# Crystals of three elements and their basal-plane Drude plasma energy, elastic constant C13, minimum optical phonon frequency and c-axis product of resistivity and mean free path

Below you'll find 10 crystals of three elements with their basal-plane Drude plasma energy, elastic constant C13, minimum optical phonon frequency and c-axis product of resistivity and mean free path. These are calculated values. The method was PBEsol, run in the unnamed plane-wave code.

| crystal | structure | basal-plane Drude plasma energy (eV) | C13 (GPa) | min. optical phonon at Γ (cm⁻¹) | c-axis product of resistivity and mean free path (×10⁻¹⁶ Ω m²) |
|---|---|---|---|---|---|
| PtRhIr2 | I4/mmm | 8.73 | 249.01 | 133 | 4.16 |
| InAu2Pd | P4/mmm | 6.85 | 141.52 | 74 | 9.94 |
| Ti3Ru2W | P4/mmm | 6.14 | 144.25 | 101 | 12.24 |
| Cu2RhIr | P3m1 | 6.07 | 139.62 | 82 | 8.69 |
| Ti3C2N | I4/mmm | 5.20 | 128.03 | 258 | 11.46 |
| TaMoC2 | P-6m2 | 5.17 | 161.27 | 161 | 19.00 |
| Ti2NiW | P4/mmm | 5.13 | 126.79 | 149 | 13.46 |
| Ti3Ni2Mo | P4/mmm | 4.61 | 119.27 | 87 | 13.93 |
| TiTaCu2 | P4/mmm | 3.97 | 162.76 | 117 | 13.20 |
| BaAlGa | P-6m2 | 3.00 | 17.43 | 86 | 41.54 |

I see no clear relation between minimum optical phonon frequency and elastic constant C13 in this table.